## Computed values for crystals that contain scandium: volume per atom and density

For 7 crystals that contain scandium, we collect here the volume per atom and density as calculated with PET-OMAD-S using UPET. The mean atomic mass is included for reference. It follows from the formula and is not an outcome of the calculations.

| crystal | volume per atom (Å³) | mean atomic mass (u) | density (g/cm³) |
|---|---|---|---|
| MgScTe2I (P2/m) | 28.839 | 90 | 5.20 |
| La2Sc2SiGe (I4mm) | 24.543 | 78 | 5.28 |
| Sc3AlN4 (C2/m) | 10.470 | 27 | 4.32 |
| Sc2O3 (Ia-3) | 11.735 | 28 | 3.90 |
| LuScSi2O7 (C2) | 12.031 | 35 | 4.87 |
| Mg2ScCuS4 (I-42m) | 21.424 | 36 | 2.76 |
| Sc3BN4 (Amm2) | 10.863 | 25 | 3.85 |

Among these crystals, MgScTe2I has the largest volume per atom at 28.839 Å³, while Sc3AlN4 has the smallest at 10.470 Å³. Looking down the table, the crystals with a larger volume per atom mostly show a higher mean atomic mass as well. Sc3BN4 does not fit this tendency: its volume per atom is larger than that of Sc3AlN4 (10.863 Å³ against 10.470 Å³), yet its mean atomic mass is lower (25 u against 27 u).